# Calculated static permittivity and formation energy for crystals of space group I4_1/amd

Here you find calculated static permittivity and formation energy for 15 crystals of space group I4_1/amd. The method is PBE, and the program is VASP. No calculation is needed for the mean atomic mass. The formula gives it.

```
crystal  static relative permittivity  formation energy (eV/atom)  mean atomic mass (u)
HfTiO4                          28.27                      −3.098                 48.39
GeO2                            12.82                      −1.559                 34.88
HfO2                            13.40                      −3.576                 70.16
TiCO4                           19.14                      −1.997                 20.65
ZrO2                            16.75                      −3.452                 41.07
ZrSiO4                          13.46                      −3.149                 30.55
CaCu2O2                         45.83                      −1.405                 39.83
ZrSnO4                          31.90                      −2.314                 45.66
CeSnO4                          37.58                      −2.333                 53.80
YAsO4                           10.39                      −2.391                 37.97
CeO2                            23.28                      −3.343                 57.37
CeSiO4                          23.91                      −3.108                 38.70
CaWO4                            8.90                      −2.631                 47.99
TiO2                            59.47                      −3.071                 26.62
SnO2                            10.02                      −1.586                 50.24
```

Of all crystals in the table, TiO2 has the highest static permittivity (59.47). CaWO4 has the lowest static permittivity (8.90). Knowing the static permittivity of a crystal in this table does not help you guess its mean atomic mass.